Listed below are 7 crystals that contain silicon. For each, the minimum direct gap and effective hole mass were obtained by calculation with PBE+D3 in GPAW 26.7.0. The crystal structures had previously been relaxed with PBEsol.

| crystal | structure | minimum direct gap (eV) | hole mass (mₑ) |
|---|---|---|---|
| Si2N2O | Cmc2_1 | 5.068 | 2.377 |
| Si3GeO8 | C2 | 4.852 | 2.373 |
| Si3CO8 | C2 | 6.044 | 2.170 |
| Si3GeO8 | C2/m | 3.922 | 1.282 |
| Si3N4 | P6_3/m | 4.440 | 1.029 |
| SiSnSe4 | C2 | 1.008 | 0.979 |
| ZnSiN2 | P3m1 | 0.774 | 0.650 |

The effective hole mass and the minimum direct gap tend to rise together across the table. A counterexample is provided by Si2N2O and Si3CO8. The effective hole mass is 2.377 mₑ for Si2N2O and 2.170 mₑ for Si3CO8, so that of Si2N2O is larger. The minimum direct gap is 5.068 eV for Si2N2O and 6.044 eV for Si3CO8, so that of Si2N2O is smaller.